We calculated the heat capacities at 300 K of 14 crystals that contain hafnium with PBEsol. The runs were done in VASP 6.6.1. The table shows the results. Mean atomic mass is fixed by the formula. It is not an output of the calculations.

| crystal | structure | isobaric heat capacity at 300 K (J/(K·mol of atoms)) | mean atomic mass (u) |
|---|---|---|---|
| HfAu2 | I4/mmm | 25.2 | 190.8 |
| HfAg | P4/nmm | 24.9 | 143.2 |
| HfAlAu2 | Heusler | 24.9 | 149.9 |
| HfGaNi2 | Heusler | 24.9 | 91.4 |
| HfAlCu2 | Heusler | 24.1 | 83.1 |
| HfTiNi2Sn2 | P-4m2 | 23.6 | 96.9 |
| ScHfCo4Si4 | Cmmm | 21.7 | 57.2 |
| HfTi2N3 | I4/mmm | 19.3 | 52.7 |
| YHf2B6 | R-3m | 16.7 | 56.7 |
| HfNbB4 | Pmmm | 16.3 | 52.4 |
| HfTiB4 | Pmmm | 15.5 | 44.9 |
| HfTi3B8 | P6/mmm | 15.1 | 34.0 |
| HfTiH4 | P4/mmm | 9.6 | 38.4 |
| HfTi3H8 | I4/mmm | 9.5 | 27.5 |

Crystals with a higher heat capacity at 300 K mostly have a higher mean atomic mass. HfGaNi2 is an exception. Its heat capacity at 300 K is higher than that of HfTiNi2Sn2 (24.9 J/(K·mol of atoms) against 23.6 J/(K·mol of atoms)). But its mean atomic mass is lower: 91.4 u against 96.9 u. Among the crystals, 6 contain titanium. On average, their heat capacity at 300 K is 15.4 J/(K·mol of atoms). The remaining crystals average 22.3 J/(K·mol of atoms).